**Density and volume per atom in a set of crystals that contain selenium**

I calculated the density and volume per atom of 13 crystals that contain selenium with PET-OMat-S+D3(BJ) in UPET 0.3.1 and list the results in the table below. Note on the mass column: these values follow from the formulas and were not computed.

| crystal | structure | mean atomic mass (u) | density (g/cm³) | volume per atom (Å³) |
|---|---|---|---|---|
| Sb2Te2Se | Cm | 115.54 | 6.39 | 30.038 |
| In3Sb3Te8Se | Cm | 120.63 | 6.68 | 29.996 |
| Sr2SeS | P4/mmm | 71.57 | 4.17 | 28.494 |
| MgCd2Se3 | P6_3mc | 81.01 | 4.85 | 27.746 |
| Mg4TeSe3 | Cm | 57.72 | 3.48 | 27.517 |
| Al4TeSe2S | P3 | 53.19 | 3.50 | 25.207 |
| ZnCdSeS | R3m | 72.21 | 5.02 | 23.886 |
| In4SeS3 | Pm | 79.30 | 5.54 | 23.755 |
| LiGdSe2 | R-3m | 80.53 | 5.95 | 22.480 |
| W3MoTe2Se5S | Pm | 110.80 | 8.81 | 20.892 |
| V2Sn2SeS7 | P3m1 | 53.56 | 4.42 | 20.101 |
| ZnSe | NiAs type | 72.18 | 6.41 | 18.691 |
| Mo4Se3S5 | Cm | 65.08 | 5.91 | 18.297 |

At the upper end of the density values lies W3MoTe2Se5S with 8.81 g/cm³. At the lower end lies Mg4TeSe3 with 3.48 g/cm³. In general, the density is higher where the mean atomic mass is higher, although the trend is not strict. An exception is found for MgCd2Se3 and ZnSe: the mean atomic mass of MgCd2Se3 is higher (81.01 u against 72.18 u), yet its density is lower (4.85 g/cm³ against 6.41 g/cm³). I find MgCd2Se3 less dense than ZnSe despite its heavier atoms. The reason is the volume per atom, 27.746 Å³ for MgCd2Se3 against 18.691 Å³ for ZnSe, since density is the mean atomic mass divided by that volume. Sr2SeS and ZnSe have nearly the same mean atomic mass (71.57 u and 72.18 u) but clearly different densities (4.17 g/cm³ and 6.41 g/cm³).